This table gives the Debye temperature, formation energy and elastic constant C11 of 11 crystals that contain bromine. Every value was computed with SevenNet-l3i5 using SevenNet.

```
crystal             elastic Debye temperature (K)  formation energy (eV/atom)  C11 (GPa)
Ti2PBr (P-6m2)                             495.31                       −0.87      140.4
Li5Br4Cl (I4/mmm)                          270.34                       −1.66       51.4
KBrO4 (I4_1/a)                             213.48                       −0.39       29.5
HfTiBr6 (Fm-3m)                            207.68                       −1.26       82.3
K5Br4Cl (I4/mmm)                           169.66                       −1.88       22.9
Cs2AgPBr6 (P4/mmm)                         169.62                       −0.98       58.1
Cs2HgPBr6 (P4/mmm)                         158.50                       −0.98       52.9
Cs4NbGaBr12 (R-3m)                          87.72                       −1.40       12.8
Cs4NbTlBr12 (R-3m)                          85.88                       −1.34       11.4
Cs2TiI3Br3 (R3m)                            81.98                       −1.45       10.9
Cs2HfI3Br3 (R3m)                            80.35                       −1.59       11.6
```

Crystals with a higher elastic constant C11 mostly have a higher Debye temperature as well, though not without exceptions. Cs2AgPBr6 and KBrO4 run against this tendency: Cs2AgPBr6 has the higher elastic constant C11 of the two (58.1 GPa against 29.5 GPa), yet its Debye temperature is lower (169.62 K against 213.48 K). Crystals that contain caesium, 6 in all, reach a mean Debye temperature of 110.67 K. The remaining ones come to 271.29 K. Ti2PBr has the highest Debye temperature in the table, at 495.31 K, and Cs2HfI3Br3 the lowest, at 80.35 K.